**Crystals that contain scandium compared by mean nearest-neighbour distance and band gap**

Below are mean nearest-neighbour distance and band gap of 9 crystals that contain scandium, calculated with optB88-vdW using CP2K. The mean atomic mass column is taken from the formula, not calculated.

```
crystal     structure  mean nearest-neighbour distance (Å)  mean atomic mass (u)  band gap (eV)
RbScO2           R-3m                                 2.34                    41            3.2
Sc2AlN3          Immm                                 2.14                    26            0.6
Sc3AlN4          C2/m                                 2.17                    27            0.4
ScPdSb   half-Heusler                                 2.77                    91            0.3
Sc2GeS4           R3m                                 2.51                    42            0.3
MgSc        CsCl type                                 3.11                    35            0.0
ScAl3      Cu3Au type                                 2.90                    31            0.0
ScAuTe2         P-3m1                                 2.98                   124            0.0
Sc2AlP3         P-6m2                                 2.63                    35            0.0
```

At 3.11 Å, the mean nearest-neighbour distance of MgSc is the largest here. The mean nearest-neighbour distance of Sc2AlN3, 2.14 Å, is the smallest. The mean nearest-neighbour distance and the band gap tend to move in opposite directions: larger mean nearest-neighbour distance, smaller band gap. RbScO2 and Sc2AlN3 go against this: RbScO2 has the larger mean nearest-neighbour distance (2.34 Å vs 2.14 Å), yet its band gap is larger (3.2 eV vs 0.6 eV).